Below you will find minimum direct gaps of 11 crystals that contain zirconium. The numbers come from WC calculations run in Quantum ESPRESSO. The geometries were taken as relaxed with PBE, a different method from the one used for these results. The average atomic mass needs no calculation of this kind, since the formula fixes it.

| crystal | structure | minimum direct gap (eV) | mean atomic mass (u) |
|---|---|---|---|
| ZrHfSe4 | P-4m2 | 0.313 | 97.6 |
| Mg2ZrSnO6 | P4/mmm | 1.018 | 35.5 |
| Ba2ZrSnO6 | P4/mmm | 2.146 | 58.1 |
| ZrSnPb2O6 | P4/mmm | 2.275 | 72.0 |
| Sr2ZrSnO6 | P4/mmm | 2.643 | 48.1 |
| Ca2ZrSnO6 | P4/mmm | 2.817 | 38.6 |
| BaSrZr2O6 | Amm2 | 3.459 | 50.3 |
| ZrO2 | fluorite | 3.653 | 41.1 |
| ZrHf2SiO8 | Cm | 3.683 | 50.4 |
| NaZr2BiO6 | Amm2 | 3.726 | 51.0 |
| NaLaZr2O6 | Cm | 3.738 | 44.0 |

The minimum direct gap is largest for NaLaZr2O6, at 3.738 eV, and smallest for ZrHfSe4, at 0.313 eV. There is no obvious pattern connecting minimum direct gap with mean atomic mass in the table. For Mg2ZrSnO6 1.018 eV, Ca2ZrSnO6 2.817 eV, Sr2ZrSnO6 2.643 eV, Ba2ZrSnO6 2.146 eV, with one element stepping down the periodic table, the minimum direct gap does not follow a single direction. These results say nothing about whether each crystal can be made. A few of them exist only on paper.